Maximum zone-centre phonon frequency without LO shift and band gap for a set of crystals that contain chlorine

For each of 12 crystals that contain chlorine, the table lists the maximum zone-centre phonon frequency without LO shift and band gap. These are computed values, obtained with WC as implemented in SIESTA.

```
crystal     structure  max. phonon at Γ, no LO shift (cm⁻¹)  band gap (eV)
BaPbCl6          R-3m                                   264            0.0
Cd2AsCl           R3m                                   211            0.0
CsPbBr2Cl      P4/mmm                                   155            1.5
TlCl        rock salt                                    92            2.1
NaAgCl2           R3m                                   219            2.2
Cs2LiInCl6      Fm-3m                                   276            2.6
Li2HCl           R-3m                                   750            4.0
CsLaCl4          R-3m                                   247            4.1
K2LiLuCl6        R-3m                                   378            5.0
Rb2LiLuCl6       R-3m                                   362            5.1
CsCl        rock salt                                   115            5.1
KCl         rock salt                                   145            5.3
```

The band gap does not follow the maximum zone-centre phonon frequency without LO shift in any clear way here.